What follows are the calculated degree of spin polarisation near the Fermi level and density of states near the Fermi level of 7 crystals that contain oxygen. The method was optB88-vdW, and the program was VASP 6.6.1. The crystal structures were relaxed beforehand with PBE. The mean atomic mass needs no simulation. Each formula determines it. A calculation does not prove that a crystal can be made. Some of the crystals here exist only on paper.

| crystal | degree of spin polarisation (%) | mean atomic mass (u) | DOS within 0.2 eV of the Fermi level (states/eV per atom) |
|---|---|---|---|
| NaLaRu2O6 (P4/mmm) | 9.7 | 46.0 | 0.73 |
| Na2CrO2 (Immm) | 75.3 | 26.0 | 0.58 |
| LaYFe2O6 (P4/mmm) | 70.8 | 43.5 | 0.55 |
| La2AlRuO6 (C2/m) | 91.0 | 50.2 | 0.47 |
| CaLaFe2O6 (Fm-3m) | 56.0 | 38.7 | 0.37 |
| KTi2FeO6 (P4/mmm) | 91.4 | 28.7 | 0.20 |
| Na2CuO2 (Immm) | 4.2 | 28.3 | 0.17 |

For this set of crystals, the degree of spin polarisation near the Fermi level does not track the mean atomic mass. KTi2FeO6 has the highest degree of spin polarisation near the Fermi level in the table. The lowest belongs to Na2CuO2.